### Calculated defect formation energy, maximum shift of a host atom and outward shift of the neighbours for molybdenum vacancies

This brief covers 16 molybdenum vacancies. For each, it gives defect formation energy, maximum shift of a host atom and outward shift of the neighbours. The values come from rev-vdW-DF2 calculations run in VASP 6.6.1.

| crystal | crystal structure | defect | defect formation energy (eV) | max. shift of a host atom (Å) | mean outward shift of neighbours (Å) |
|---|---|---|---|---|---|
| MoSnS4 | P-6m2 | Mo vacancy, +2.4% biaxial strain in the (0001) plane, cell of 23 atoms | 5.4 | 0.17 | 0.152 |
| HfMoTeSe3 | P3m1 | Mo vacancy, cell of 23 atoms | 4.8 | 0.07 | 0.037 |
| WMoSe2S2 | P3m1 | Mo vacancy, cell of 23 atoms | 5.6 | 0.11 | -0.034 |
| WMoTe2Se2 | P3m1 | Mo vacancy, cell of 23 atoms | 3.7 | 0.13 | -0.071 |
| NbMoSe2S2 | P-6m2 | Mo vacancy, cell of 23 atoms | 5.0 | 0.03 | -0.023 |
| WMoTe4 | Pmma | Mo vacancy, cell of 23 atoms | 3.0 | 0.21 | -0.085 |
| WMoO4 | P-6m2 | Mo vacancy, +2% biaxial strain in the (0001) plane, cell of 23 atoms | 6.0 | 0.16 | 0.123 |
| Mo2TeSe2S | P3m1 | Mo vacancy (next to 3 S and 3 Se), cell of 23 atoms | 5.5 | 0.13 | 0.009 |
| ReMo3S8 | Pmm2 | Mo vacancy (site 3 of 3), cell of 23 atoms | 6.4 | 0.05 | -0.031 |
| Mo2TeS3 | P3m1 | Mo vacancy (next to 3 S and 3 Te), cell of 23 atoms | 3.7 | 0.15 | -0.056 |
| MoTeSe | Cm | Mo vacancy (next to 1 Se and 5 Te), cell of 23 atoms | 3.0 | 0.32 | -0.082 |
| NbWMo2Se8 | Pmm2 | Mo vacancy (site 1 of 2), cell of 23 atoms | 5.1 | 0.05 | -0.032 |
| WMoS4 | P-6m2 | Mo vacancy, cell of 23 atoms | 6.7 | 0.03 | -0.007 |
| Mo2TeSeS2 | P3m1 | Mo vacancy (next to 3 S and 3 Te), cell of 23 atoms | 3.8 | 0.16 | -0.053 |
| WMoTe2SeS | P3m1 | Mo vacancy (next to 3 Se and 3 Te), cell of 35 atoms | 3.9 | 0.18 | -0.041 |
| Mo2Te3Se | P-6m2 | Mo vacancy (site 1 of 3), cell of 35 atoms | 3.2 | 0.11 | -0.091 |

The trend is positive. A larger outward shift of the neighbours usually comes with a higher defect formation energy. The Mo vacancy in HfMoTeSe3 and the Mo vacancy in WMoSe2S2 form an exception. The Mo vacancy in HfMoTeSe3 has a larger outward shift of the neighbours (0.037 Å against -0.034 Å). Its defect formation energy is lower all the same (4.8 eV against 5.6 eV). The Mo vacancy in MoSnS4 and the Mo vacancy in ReMo3S8 form another exception. The Mo vacancy in MoSnS4 has the larger outward shift of the neighbours, at 0.152 Å against -0.031 Å. Yet its defect formation energy is lower, at 5.4 eV against 6.4 eV.